**Values of band gap and formation energy obtained for crystals that contain zinc**

Calculations with PBE in Quantum ESPRESSO 7.5 gave the band gap and formation energy of 17 crystals that contain zinc, which are collected in the table below. Unlike the other columns, the mean atomic mass was taken from the formula rather than calculated. As is usual for PBE, the calculated band gaps were expected to be smaller than measured values.

| crystal | structure | mean atomic mass (u) | band gap (eV) | formation energy (eV/atom) |
|---|---|---|---|---|
| Sr4MgZnB4O12 | C2/m | 30.70 | 4.1 | -2.6660 |
| Li2NbZnO4 | P-6m2 | 29.52 | 0.0 | -2.0164 |
| Mg2ZnCdO4 | I4/mmm | 36.30 | 0.5 | -1.8199 |
| Zn3Cd2SeS4 | R3m | 62.82 | 1.2 | -0.7155 |
| Zn7HgSe8 | Pm | 80.63 | 0.6 | -0.6253 |
| ZnAl3Pt12 | P4/mmm | 155.46 | 0.0 | -0.5892 |
| ZnCo4CuS8 | F-43m | 44.37 | 0.0 | -0.4686 |
| Zn2Hg2Te3Se | Pmm2 | 124.21 | 0.0 | -0.3140 |
| MgZn | C2/m | 44.84 | 0.0 | -0.0590 |
| Zn2Al5 | C2/m | 37.95 | 0.0 | 0.0123 |
| Ta2ZnGe | Pmmm | 124.98 | 0.0 | 0.0278 |
| MnZn | CsCl type | 60.16 | 0.0 | 0.0403 |
| NbV2Zn | Ama2 | 65.04 | 0.0 | 0.0553 |
| ZnIn4SnN6 | Cm | 60.62 | 0.0 | 0.0903 |
| Zn3Hg3P4 | P-43m | 92.18 | 0.0 | 0.2437 |
| ZnAg2GeH8 | P3m1 | 30.15 | 0.0 | 0.4017 |
| Zn4C3 | R-3m | 42.51 | 0.0 | 1.1428 |

The band gap and the formation energy generally moved in opposite directions: a larger band gap mostly went with a lower formation energy. This tendency did not hold for Zn7HgSe8 and Li2NbZnO4. Although Zn7HgSe8 had the larger band gap (0.6 eV against 0.0 eV), its formation energy of -0.6253 eV/atom was higher than the -2.0164 eV/atom of Li2NbZnO4. Of the crystals in the table, Zn4C3 had the highest formation energy, at 1.1428 eV/atom, and Sr4MgZnB4O12 the lowest, at -2.6660 eV/atom. Averaged over the 3 crystals that contain oxygen, the formation energy was -2.1674 eV/atom, and over the remaining ones -0.0541 eV/atom.